The table below lists the density, formation energy and volume per atom of 14 crystals of space group I4/mmm that contain molybdenum. All values were calculated with MACE-MPA-0 in MACE.

```
crystal   density (g/cm³)  formation energy (eV/atom)  volume per atom (Å³)
MoPb2               12.56                        0.65                  22.5
WMo4                11.72                        0.33                  16.1
Re3Mo               17.60                        0.14                  15.4
W2Mo                16.14                        0.00                  15.9
TaW2Mo2             15.09                       -0.08                  16.3
Al2Mo                5.49                       -0.11                  15.1
Rh8Mo               11.81                       -0.11                  14.4
MoGe2                8.50                       -0.15                  15.7
TaMo2               12.61                       -0.16                  16.4
Mo4N3                9.01                       -0.25                  11.2
Pt3Mo               18.37                       -0.27                  15.4
Hf2MoSi6             7.69                       -0.41                  14.9
Nb2MoCN2             7.93                       -0.60                  11.2
Ti3Mo2N5             6.90                       -1.17                   9.8
```

Of all the crystals in the table, MoPb2 has the highest formation energy, 0.65 eV/atom, and Ti3Mo2N5 has the lowest, -1.17 eV/atom. As a general tendency, the volume per atom is larger where the formation energy is higher. The trend is not followed by Re3Mo and TaMo2. The formation energy of Re3Mo is higher (0.14 eV/atom, against -0.16 eV/atom for TaMo2), while the volume per atom of Re3Mo, at 15.4 Å³, is smaller than the 16.4 Å³ of TaMo2. On average, the formation energy is -0.67 eV/atom for the 3 crystals that contain nitrogen and -0.02 eV/atom for the remaining ones.